For 6 films with (110) faces that contain nitrogen, the ionisation energy and minimum direct gap were calculated with LDA. The calculations were run in VASP 6.6.1, and the results are collected in the table. The crystal structures had been relaxed with PBE before these calculations.

| crystal | crystal structure | film | ionisation energy (eV) | minimum direct gap (eV) |
|---|---|---|---|---|
| Ca3BN3(110) | P4/mmm | 12.6 Å | 3.082 | 0.7 |
| Y2Sc2InN5(110) | I4/mmm | 9.5 Å | 3.841 | 0.7 |
| B7P5N2(110) | – | 11 Å, N at the surface | 5.242 | 0.8 |
| AlN(110) | zinc blende | 6.2 Å | 6.021 | 2.6 |
| GaN(110) | zinc blende | 6.4 Å | 6.100 | 1.6 |
| BN(110) | zinc blende | 7.7 Å | 6.891 | 2.9 |

A tendency can be seen for the ionisation energy to be higher in crystals whose minimum direct gap is larger. An exception is found for AlN(110) and GaN(110): the minimum direct gap of AlN(110) is larger (2.6 eV against 1.6 eV), yet its ionisation energy is lower (6.021 eV against 6.100 eV). For BN(110), an ionisation energy of 6.891 eV is calculated, which is the highest in the table. The lowest ionisation energy is that of Ca3BN3(110), 3.082 eV.